Calculated surface energy and mean nearest-neighbour distance of films with (11-20) faces

For 18 films with (11-20) faces, the surface energy and mean nearest-neighbour distance were calculated with PET-MAD-S 1.6. The calculations were run in UPET, and the results are collected in the table.

| crystal | crystal structure | film | surface energy (J/m²) | mean nearest-neighbour distance (Å) |
|---|---|---|---|---|
| ZnSiBi2(11-20) | R3m | 6.8 Å | 0.29 | 2.641 |
| Zn4CdSeS4(11-20) | R3m | 3.9 Å | 0.39 | 2.284 |
| InCuSe2(11-20) | R3m | 6.2 Å | 0.40 | 2.429 |
| Ga2AsP(11-20) | R3m | 4.0 Å | 0.61 | 2.330 |
| GaAlN2(11-20) | P3m1 | 4.8 Å | 2.25 | 1.836 |
| Zn3Cd2SeS4(11-20) | R3m | 5.9 Å | 0.48 | 2.352 |
| ScAlIn2As4(11-20) | P3m1 | 6.3 Å | 0.67 | 2.541 |
| ZnTe(11-20) | wurtzite | 4.3 Å | 0.28 | 2.573 |
| AlN(11-20) | wurtzite | 9.3 Å | 2.48 | 1.836 |
| InCuO2(11-20) | R-3m | 8.3 Å | 1.09 | 1.898 |
| Ga2PN(11-20) | P3m1 | 7.0 Å | 0.45 | 1.997 |
| SiGe2C(11-20) | P3m1 | 8.7 Å | 0.58 | 2.092 |
| GaInN2(11-20) | P3m1 | 10.0 Å | 1.39 | 1.959 |
| ZnSiO3(11-20) | R-3 | 4.8 Å | 1.28 | 1.760 |
| TaC(11-20) | P6_3/mmc | 3.7 Å | 2.48 | 2.056 |
| AlAgS2(11-20) | P3m1 | 12.2 Å | 0.39 | 2.346 |
| Hg2TeSe(11-20) | P3m1 | 6.7 Å | 0.17 | 2.675 |
| BaPtSb(11-20) | P-6m2 | 9.2 Å | 0.77 | 2.867 |

A tendency can be seen for the mean nearest-neighbour distance to be smaller in crystals whose surface energy is higher. This does not hold for every pair. BaPtSb(11-20) has a higher surface energy than Zn4CdSeS4(11-20) (0.77 J/m² against 0.39 J/m²), but a larger mean nearest-neighbour distance (2.867 Å against 2.284 Å). For BaPtSb(11-20), a mean nearest-neighbour distance of 2.867 Å is calculated, which is the largest in the table. The smallest mean nearest-neighbour distance is that of ZnSiO3(11-20), 1.760 Å.